## Calculated band gaps of crystals of space group R3 that contain oxygen

I ran PBE calculations in Quantum ESPRESSO for 6 crystals of space group R3 that contain oxygen, and the table below gives the band gaps that came out of them. Before these calculations, the structures were relaxed with PBEsol. Unlike the other columns, the mean atomic mass was not calculated but simply taken from the formula.

```
crystal    mean atomic mass (u)  band gap (eV)
YScAl2O6                   28.4            4.5
TaNbAg2O6                  58.6            1.7
Na2NbBiO6                  44.4            1.6
YScIn2O6                   45.9            2.8
Ta3MoO6                    73.5            0.0
YScGa2O6                   36.9            3.6
```

The largest band gap belongs to YScAl2O6 and the smallest band gap belongs to Ta3MoO6, with values of 4.5 eV and 0.0 eV. The mean atomic mass and the band gap broadly run against each other here, so that a higher mean atomic mass usually comes with a smaller band gap.

An example that does not follow the pattern is TaNbAg2O6, whose mean atomic mass of 58.6 u exceeds the 44.4 u of Na2NbBiO6, while the band gap of TaNbAg2O6 (1.7 eV) is larger than that of Na2NbBiO6 (1.6 eV). Take YScAl2O6 4.5 eV, YScGa2O6 3.6 eV, YScIn2O6 2.8 eV, where one element moves down its group and the rest stay the same. The band gap goes down at every step.